**Point defects in crystals that contain germanium: calculated distance to the site's neighbours and density of states near the Fermi level**

Calculations with GPAW at the PBEsol level supply the distance to the site's neighbours and density of states near the Fermi level of the 10 point defects in crystals that contain germanium assembled in the table.

| crystal | crystal structure | defect | mean distance to neighbours (Å) | DOS within 0.4 eV of the Fermi level (states/eV per atom) |
|---|---|---|---|---|
| Sr2Al2GaGe | Pmm2 | Zn-doped, cell of 24 atoms | 2.467 | 0.44 |
| SrPd2Ge2 | I4/mmm | Ba-doped, cell of 25 atoms | 3.441 | 0.55 |
| Si4GeC | P3m1 | Sb-doped, cell of 24 atoms | 2.410 | 0.15 |
| Ge | diamond | 6.25% Al | 2.451 | 0.16 |
| TaWSi3Ge | Amm2 | Sb-doped, cell of 36 atoms | 2.762 | 0.27 |
| SiGe5C2 | P3m1 | Ga-doped, cell of 32 atoms | 2.350 | 0.15 |
| Si3GeC2 | I-4m2 | 25% N | 1.871 | 0.19 |
| SiGe3Sn4 | P3m1 | 6.25% In, +3% biaxial strain in the (0001) plane | 2.680 | 0.17 |
| Ge7C | P3m1 | 14.3% Ga | 2.439 | 0.20 |
| WSiGe | I4mm | Bi-doped, cell of 27 atoms | 2.776 | 0.23 |

On the whole, the distance to the site's neighbours and the density of states near the Fermi level rise together: where the distance to the site's neighbours is larger, the density of states near the Fermi level is usually higher too. A counterexample is provided by Sb-doped Si4GeC, whose distance to the site's neighbours is larger than that of Si3GeC2 with 25% N (2.410 Å against 1.871 Å) while its density of states near the Fermi level is lower (0.15 states/eV per atom against 0.19 states/eV per atom).